### Point defects in crystals that contain silicon: calculated density of states near the Fermi level, distance to the site's neighbours and change in volume per atom

The table below lists the density of states near the Fermi level, distance to the site's neighbours and change in volume per atom of 13 point defects in crystals that contain silicon. I calculated all values with r2SCAN in VASP 6.6.1.

| crystal | crystal structure | defect | DOS within 0.4 eV of the Fermi level (states/eV per atom) | mean distance to neighbours (Å) | change in volume (%) |
|---|---|---|---|---|---|
| Ta6SiGe | Pm-3 | In-doped, cell of 32 atoms | 0.837 | 2.979 | 1.679 |
| Nb3Si | Pm-3n | Al-doped, cell of 32 atoms | 1.040 | 2.895 | 0.641 |
| Ta2NbSi6 | C222 | 4.17% Al | 0.286 | 2.857 | 0.495 |
| PdSi | P2_13 | Ge-doped, cell of 32 atoms | 0.348 | 2.842 | 0.751 |
| TiSi | Cmmm | 25% Nb | 0.548 | 2.768 | 2.329 |
| WSi2 | I4/mmm | Bi-doped, cell of 48 atoms | 0.116 | 2.742 | 2.140 |
| Y2AlSi2 | Immm | 25% In | 0.385 | 2.735 | 2.027 |
| NiPt3Si4 | Pm | 12.5% As | 0.296 | 2.637 | 2.111 |
| NiPdSi2 | Pmc2_1 | 25% Li | 0.267 | 2.607 | -0.578 |
| Pd2Si | P-62m | Al-doped, cell of 27 atoms | 0.244 | 2.520 | 0.567 |
| Si5Pb | P3m1 | Ga-doped, cell of 24 atoms | 0.088 | 2.377 | -2.896 |
| TaSiC2 | P3m1 | In-doped, cell of 36 atoms | 0.289 | 2.220 | 0.663 |
| Si3Ge2Sn2C3 | P3m1 | As-doped, cell of 30 atoms | 0.157 | 2.067 | -1.014 |

- As a tendency, the density of states near the Fermi level and the distance to the site's neighbours rise together in this table.
- The tendency does not hold for In-doped TaSiC2 and Bi-doped WSi2. The density of states near the Fermi level of In-doped TaSiC2 is 0.289 states/eV per atom and that of Bi-doped WSi2 is 0.116 states/eV per atom, but the distance to the site's neighbours of In-doped TaSiC2, 2.220 Å, is smaller than the 2.742 Å of Bi-doped WSi2.
- Compare Ta2NbSi6 with 4.17% Al with In-doped TaSiC2. With 0.286 states/eV per atom and 0.289 states/eV per atom, the two are almost alike in density of states near the Fermi level, yet the distance to the site's neighbours is 2.857 Å for Ta2NbSi6 with 4.17% Al and 2.220 Å for In-doped TaSiC2.